### Table of surface energy and mean nearest-neighbour distance for films that contain tungsten

Calculations with MACE-MPA-0, performed in MACE, yield the surface energy and mean nearest-neighbour distance of the 13 films that contain tungsten listed below.

| crystal | crystal structure | film | surface energy (J/m²) | mean nearest-neighbour distance (Å) |
|---|---|---|---|---|
| W2Mo5(001) | C2/m | 10.3 Å | 3.4 | 2.643 |
| NbWSi3Ge(010) | Amm2 | 6.9 Å | 1.6 | 2.589 |
| ReW3(010) | Immm | 8.9 Å | 3.0 | 2.675 |
| PdPtW(100) | Imm2 | 5.5 Å | 2.5 | 2.595 |
| IrWO4(001) | P2_1/c | 7.8 Å | 1.2 | 1.928 |
| WMo(010) | Cmmm | 8.9 Å | 3.0 | 2.695 |
| MnWAs(100) | P4/nmm | 3.8 Å | 1.2 | 2.549 |
| WSiC2(11-20) | P6_3mc | 4.7 Å | 2.1 | 1.884 |
| NbCr2WN2(110) | P4mm | 8.5 Å | 1.7 | 2.031 |
| W3Mo2Si10(001) | Fmmm | 11.3 Å | 2.2 | 2.537 |
| TaW(010) | Cmmm | 13.9 Å | 2.8 | 2.771 |
| NiPtW(100) | Imm2 | 6.8 Å | 2.6 | 2.579 |
| TaWMo(100) | Fmm2 | 4.8 Å | 3.5 | 2.654 |

Averaged over the 4 crystals that contain molybdenum, the surface energy is 3.0 J/m², compared with 2.1 J/m² for the others. Crystals with a higher surface energy tend to have a larger mean nearest-neighbour distance as well. The tendency does not hold for WSiC2(11-20) and MnWAs(100). With a surface energy of 2.1 J/m², WSiC2(11-20) exceeds MnWAs(100) (1.2 J/m²), but the mean nearest-neighbour distance of WSiC2(11-20), 1.884 Å, is smaller than that of MnWAs(100), 2.549 Å.